Crystals that contain vanadium: Fermi velocity and mean nearest-neighbour distance

Calculated with RPBE in SIESTA: Fermi velocity and mean nearest-neighbour distance of 8 crystals that contain vanadium. Mean atomic mass is a property of the formula, not a result of these runs.

| crystal | mean atomic mass (u) | mean Fermi velocity (×10⁵ m/s) | mean nearest-neighbour distance (Å) |
|---|---|---|---|
| V2Co (antifluorite) | 53.6 | 2.26 | 2.4229 |
| VN (NiAs type) | 32.5 | 2.60 | 2.0861 |
| TiVCu2 (Pmm2) | 56.5 | 3.08 | 2.6218 |
| VWN2 (Imm2) | 65.7 | 3.73 | 2.1358 |
| VMoN2 (Imm2) | 43.7 | 3.79 | 2.1357 |
| VN (rock salt) | 32.5 | 4.15 | 2.0762 |
| NbVMo (I4mm) | 79.9 | 4.15 | 2.7156 |
| VC (rock salt) | 31.5 | 4.54 | 2.0929 |

VC has the highest Fermi velocity in the table, 4.54 ×10⁵ m/s. V2Co has the lowest, 2.26 ×10⁵ m/s. Across these crystals, Fermi velocity does not follow mean atomic mass in any clear way.